**Calculated layer spacing and band gap of sheets that contain hydrogen**

Using the unnamed code with PBE+D3(BJ), we calculated the layer spacing and band gap of 6 sheets that contain hydrogen. The results are tabulated here.

\begin{tabular}{lrrr}
\hline
crystal & form & layer spacing (Å) & band gap (eV) \\
\hline
ZnH2O2 & 4 layers & 4.552 & 2.3 \\
CuHClF & 2 layers & 5.866 & 0.0 \\
LiHO & 3 layers & 4.149 & 3.9 \\
MgAl2H8 & 3 layers & 5.722 & 4.5 \\
MgZnH4O4 & 2 layers & 4.597 & 2.6 \\
AlHO2 & 4 layers & 5.973 & 4.5 \\
\hline
\end{tabular}

With 5.973 Å, the layer spacing of AlHO2 is the largest in the set. At the other end, LiHO has 4.149 Å. The tabulated values show no consistent link between band gap and layer spacing.